# Computed maximum atomic spin moment, degree of spin polarisation near the Fermi level and Fermi velocity of crystals of space group Pmm2

The values of maximum atomic spin moment, degree of spin polarisation near the Fermi level and Fermi velocity shown here for 7 crystals of space group Pmm2 come from LDA calculations carried out in GPAW. For the structures, we used geometries relaxed with PBEsol. Unlike the other columns, the mean atomic mass comes straight from the formula rather than from the calculations.

```
crystal,max. spin moment of an atom (μB),degree of spin polarisation (%),mean Fermi velocity (×10⁵ m/s),mean atomic mass (u)
MnCoNiPd,2.99,16.41,2.046,69.75
FeCo2Pt,2.61,43.19,2.486,92.20
KVTeO,1.93,58.22,3.538,58.41
Co2AgIr,1.73,36.55,2.295,104.49
KVSeO,1.71,98.71,2.371,46.25
Co2NiAg,1.65,71.06,2.290,71.11
CoCu2Ag,1.44,60.80,2.922,73.47
```

In this set, CoCu2Ag has the smallest maximum atomic spin moment, at 1.44 μB, and MnCoNiPd the largest maximum atomic spin moment, at 2.99 μB. A larger maximum atomic spin moment tends to go with a lower degree of spin polarisation near the Fermi level, although not in every case.

Comparing KVSeO and CoCu2Ag shows an exception. The maximum atomic spin moment is larger for KVSeO (1.71 μB) than for CoCu2Ag (1.44 μB). The degree of spin polarisation near the Fermi level, however, is higher for KVSeO (98.71 %) than for CoCu2Ag (60.80 %). Co2AgIr and KVSeO have almost the same maximum atomic spin moment (1.73 μB and 1.71 μB), but their degree of spin polarisation near the Fermi level differs clearly: 36.55 % against 98.71 %.